Listed below are the band gap and effective electron mass of 8 crystals of space group R-3m, as calculated with PBEsol in VASP.

```
crystal      band gap (eV)  electron mass (mₑ)
InBN2                0.439                1.10
GaInCu2O4            0.462                0.47
Na2Li2TeO            0.610                0.25
Li4MgP2              0.677                0.17
AlCuSe2              0.922                0.34
CsMnCl3              1.033                1.43
ScGa2InN4            1.295                0.30
La4HfTi3O14          2.998                1.04
```

Knowing the band gap of a crystal here does not tell you much about its effective electron mass. The band gap is largest for La4HfTi3O14 (2.998 eV) and smallest for InBN2 (0.439 eV).